Films that contain indium: minimum direct gap, ionisation energy and electron affinity

In this example we look at 12 films that contain indium. For each of them the table gives the minimum direct gap, ionisation energy and electron affinity, all calculated with LDA using SIESTA. The geometry of each crystal was taken from a previous relaxation, which used PBEsol as its method.

| crystal | crystal structure | film | minimum direct gap (eV) | ionisation energy (eV) | electron affinity (eV) |
|---|---|---|---|---|---|
| Y2ScInN4(11-20) | R3m | 6.7 Å | 1.2 | 3.6 | 2.49 |
| YSc2InN4(100) | I-4m2 | 9.3 Å | 1.0 | 3.8 | 2.84 |
| Sc3In2N5(100) | C2/m | 18.6 Å | 0.4 | 3.9 | 3.52 |
| InTlS2(11-20) | P6_3/mmc | 5.7 Å | 0.9 | 4.9 | 3.98 |
| Ga3In2Sb5(11-20) | R3m | 4.4 Å | 1.4 | 4.9 | 3.86 |
| InCu3O2(0001) | R-3m | 6.5 Å | 0.9 | 5.0 | 4.09 |
| Al2InSbAs2(100) | Imm2 | 8.4 Å | 1.2 | 5.1 | 4.11 |
| Al2GaIn2As5(010) | Cm | 8.3 Å | 1.3 | 5.2 | 4.13 |
| Al3In2SbAs4(11-20) | R3m | 6.3 Å | 0.3 | 5.2 | 4.90 |
| Ga4InP5(11-20) | R3m | 5.9 Å | 0.5 | 5.4 | 5.04 |
| GaInO3(100) | C2/m | 6.3 Å | 1.9 | 7.1 | 5.18 |
| In2Si2O7(110) | C2/m | 15.6 Å | 2.3 | 7.5 | 5.39 |

Reading down the column, we find that the ionisation energy is highest for In2Si2O7(110), at 7.5 eV, and lowest for Y2ScInN4(11-20), at 3.6 eV. There is a clear trend between the ionisation energy and the electron affinity. On the whole, the crystals with a higher ionisation energy also show a larger electron affinity. The mean ionisation energy is 6.5 eV for the 3 crystals that contain oxygen and 4.7 eV for the crystals that remain.